Crystals that contain selenium: volume per atom, density and minimum direct gap

For 9 crystals that contain selenium, the volume per atom, density and minimum direct gap were calculated with r2SCAN, using GPAW 26.7.0. The results are gathered in the table below.

| crystal | structure | volume per atom (Å³) | density (g/cm³) | minimum direct gap (eV) |
|---|---|---|---|---|
| ZnPbSe2 | P-4m2 | 30.058 | 5.95 | 1.5 |
| Zn4SeS3 | P-43m | 20.161 | 4.50 | 2.4 |
| ZnHgTeSe | P3m1 | 28.892 | 6.79 | 0.2 |
| MgZnCdSe3 | P3m1 | 25.829 | 4.70 | 1.6 |
| Al2CdSe4 | I-4 | 26.039 | 4.39 | 2.7 |
| MgZn3Se4 | P-4m2 | 23.487 | 4.74 | 2.2 |
| Y2ZnSe4 | spinel | 26.774 | 4.95 | 0.7 |
| CsMgAgSe2 | P-4m2 | 31.357 | 4.48 | 0.9 |
| VAg3Se4 | I-43m | 21.282 | 6.73 | 0.2 |

There is a tendency in the table for the minimum direct gap to be smaller where the density is higher. An exception is MgZn3Se4. Its density (4.74 g/cm³) is higher than that of CsMgAgSe2 (4.48 g/cm³), while its minimum direct gap (2.2 eV) is larger than that of CsMgAgSe2 (0.9 eV). Zn4SeS3 and CsMgAgSe2 have nearly the same density (4.50 g/cm³ and 4.48 g/cm³), but clearly different minimum direct gaps: 2.4 eV and 0.9 eV.